For 7 crystals of space group P-3m1 that contain antimony I calculated the density and lattice parameter a with PBEsol, using CP2K 2026.2, and collected the results in the table below. The mean atomic mass isn't a calculated result. It follows directly from the chemical formula.

| crystal | mean atomic mass (u) | density (g/cm³) | a (Å) |
|---|---|---|---|
| NiCuSb2 | 91 | 8.19 | 4.1054 |
| AlIn2Sb3 | 104 | 6.41 | 4.2482 |
| Bi2SbTe3 | 154 | 7.83 | 4.7835 |
| In2AuSb3 | 132 | 8.19 | 4.2493 |
| Bi2SbSe3 | 129 | 7.82 | 4.5415 |
| Bi2SbS3 | 106 | 7.21 | 4.4370 |
| Ba2Ag2BiSb | 137 | 7.00 | 4.9187 |

Of all the entries, NiCuSb2 has the smallest lattice parameter a (4.1054 Å), while Ba2Ag2BiSb has the largest (4.9187 Å). There is a general tendency for the lattice parameter a to be larger when the mean atomic mass is higher, but it is a tendency, not a strict rule. Compare Bi2SbTe3 with Ba2Ag2BiSb. Although Bi2SbTe3 has the higher mean atomic mass, 154 u against 137 u, its lattice parameter a of 4.7835 Å is smaller than that of Ba2Ag2BiSb, 4.9187 Å. Take Bi2SbS3 4.4370 Å, Bi2SbSe3 4.5415 Å, Bi2SbTe3 4.7835 Å. Only one element changes, moving down the periodic table, and the lattice parameter a goes up at each step. Among the 4 crystals that contain bismuth, the mean lattice parameter a is 4.6702 Å. The remaining crystals give 4.2010 Å.